In this example we consider 11 crystals that contain hydrogen. For each of them the Fermi velocity and density of states near the Fermi level were calculated at the LDA level using FLEUR, and the results are collected in the following table. The crystal structures used here had previously been relaxed with PBEsol.

| crystal | mean Fermi velocity (×10⁵ m/s) | DOS within 0.2 eV of the Fermi level (states/eV per atom) |
|---|---|---|
| LuH2 (fluorite) | 7.1 | 0.196 |
| ZrH2 (fluorite) | 2.6 | 0.463 |
| NiH (rock salt) | 4.4 | 0.386 |
| ZrH2 (I4/mmm) | 4.5 | 0.195 |
| VH2 (fluorite) | 3.6 | 0.451 |
| LaH2 (fluorite) | 5.0 | 0.322 |
| ScVH2 (Pmmm) | 2.5 | 0.570 |
| Pb2PH (P3m1) | 6.2 | 0.262 |
| HfH2 (fluorite) | 2.8 | 0.409 |
| ScTaH2 (Pmmm) | 3.4 | 0.401 |
| ScCoH2 (Pmmm) | 2.9 | 0.635 |

There is a general tendency for the density of states near the Fermi level to be lower where the Fermi velocity is higher. The tendency does not hold for every pair. Compare Pb2PH and ZrH2 (I4/mmm): Pb2PH has the higher Fermi velocity (6.2 ×10⁵ m/s against 4.5 ×10⁵ m/s), while its density of states near the Fermi level is higher (0.262 states/eV per atom against 0.195 states/eV per atom).

The 3 crystals that contain scandium have a mean Fermi velocity of 2.9 ×10⁵ m/s, while the others have a mean of 4.5 ×10⁵ m/s. Among these crystals, the Fermi velocity is highest for LuH2 and lowest for ScVH2, with values of 7.1 ×10⁵ m/s and 2.5 ×10⁵ m/s respectively.